Here we collect mean nearest-neighbour distance and surface energy of 8 films with (11-20) faces, each value calculated with SevenNet-0+D3(BJ) using SevenNet.

| crystal | crystal structure | film | mean nearest-neighbour distance (Å) | surface energy (J/m²) |
|---|---|---|---|---|
| CaHfO2F2(11-20) | R3m | 5.6 Å | 2.059 | 0.91 |
| GaIn4P5(11-20) | R3m | 8.3 Å | 2.468 | 0.75 |
| MgZnO2(11-20) | P3m1 | 6.5 Å | 1.923 | 1.44 |
| AlGa2N3(11-20) | P3m1 | 9.5 Å | 1.884 | 2.21 |
| AlGaIn2O6(11-20) | R-3 | 7.9 Å | 1.938 | 1.09 |
| LiTaO3(11-20) | R3c | 10.3 Å | 1.905 | 1.53 |
| Al2AsP(11-20) | P3m1 | 5.9 Å | 2.369 | 0.89 |
| BaCaS2(11-20) | R-3m | 8.5 Å | 2.806 | 0.89 |

The surface energy is highest for AlGa2N3(11-20) (2.21 J/m²) and lowest for GaIn4P5(11-20) (0.75 J/m²). The mean nearest-neighbour distance and the surface energy tend to move in opposite directions: a larger mean nearest-neighbour distance usually comes with a lower surface energy.

Compare BaCaS2(11-20) with GaIn4P5(11-20): the mean nearest-neighbour distance of BaCaS2(11-20) is larger (2.806 Å against 2.468 Å), and still its surface energy is higher, at 0.89 J/m² against 0.75 J/m². AlGa2N3(11-20) and LiTaO3(11-20) have nearly the same mean nearest-neighbour distance (1.884 Å and 1.905 Å), but their surface energy differs clearly: 2.21 J/m² against 1.53 J/m².